# Comparing films with (11-20) faces that contain nitrogen by surface energy and mean nearest-neighbour distance

None of the numbers below were measured. The surface energy and mean nearest-neighbour distance of these 11 films with (11-20) faces that contain nitrogen were calculated with SevenNet-0 in SevenNet.

```
crystal,crystal structure,film,surface energy (J/m²),mean nearest-neighbour distance (Å)
AlBN2(11-20),R3m,8.5 Å,1.04,1.591
B2PN(11-20),R3m,4.3 Å,0.48,1.636
MgSiN2(11-20),R3m,6.2 Å,1.05,1.769
Al2PN(11-20),P3m1,3.5 Å,0.52,1.914
GaAl3N4(11-20),R-3m,5.8 Å,2.66,1.925
CrN(11-20),WC type,9.4 Å,1.36,1.939
TaW2MoN4(11-20),P3m1,5.8 Å,1.38,2.060
MgSnN2(11-20),P-6m2,3.7 Å,1.15,2.092
TaNb3N4(11-20),P-6m2,5.9 Å,1.54,2.110
TaN(11-20),WC type,10.2 Å,1.96,2.151
Hf3N2(11-20),R3m,9.6 Å,1.43,2.160
```

There is a clear tendency here for a higher surface energy to come with a larger mean nearest-neighbour distance. Not every crystal fits. GaAl3N4(11-20) has a surface energy of 2.66 J/m² and MgSnN2(11-20) one of 1.15 J/m², so the surface energy of GaAl3N4(11-20) is higher. Yet the mean nearest-neighbour distance of GaAl3N4(11-20) is smaller: 1.925 Å against 2.092 Å. No crystal in the table exceeds the surface energy of GaAl3N4(11-20), at 2.66 J/m², and none falls below that of B2PN(11-20), at 0.48 J/m².